**Point defects in crystals that contain selenium: density of states near the Fermi level and defect formation energy**

We calculate the density of states near the Fermi level and defect formation energy of 10 point defects in crystals that contain selenium with PBE+D3(BJ), running VASP, and collect the results in this table.

| crystal | crystal structure | defect | DOS within 0.4 eV of the Fermi level (states/eV per atom) | defect formation energy (eV) |
|---|---|---|---|---|
| Ta2NbTe4Se2 | Cm | Se-on-Ta antisite (6-fold site), cell of 27 atoms | 0.4 | 2.3 |
| TaNb3Se8 | P3m1 | Ta interstitial, cell of 37 atoms | 0.5 | −0.9 |
| VWSeS3 | P3m1 | V vacancy, cell of 23 atoms | 0.4 | 5.4 |
| NbWSe2S2 | P-6m2 | Se-on-W antisite, cell of 24 atoms | 0.5 | 5.1 |
| TaMoSe2S2 | P3m1 | Ta-on-Mo antisite, cell of 24 atoms | 0.5 | −0.5 |
| TaWSe2S2 | P3m1 | Se-on-Ta antisite, cell of 24 atoms | 0.2 | 4.5 |
| VWSe2S2 | P3m1 | Se-on-W antisite, cell of 24 atoms | 0.5 | 5.4 |
| Zr2SeS3 | P3m1 | Zr interstitial, cell of 25 atoms | 0.5 | −4.4 |
| HfTeSe | P3m1 | Se-on-Te antisite, cell of 27 atoms | 0.2 | −0.7 |
| Hf2Te2SeS | Cm | S vacancy (site 1 of 2), cell of 23 atoms | 0.4 | 4.6 |

We see no clear link between the density of states near the Fermi level and the defect formation energy across this table. The mean defect formation energy is 5.1 eV among the 4 crystals that contain tungsten and 0.1 eV among the others.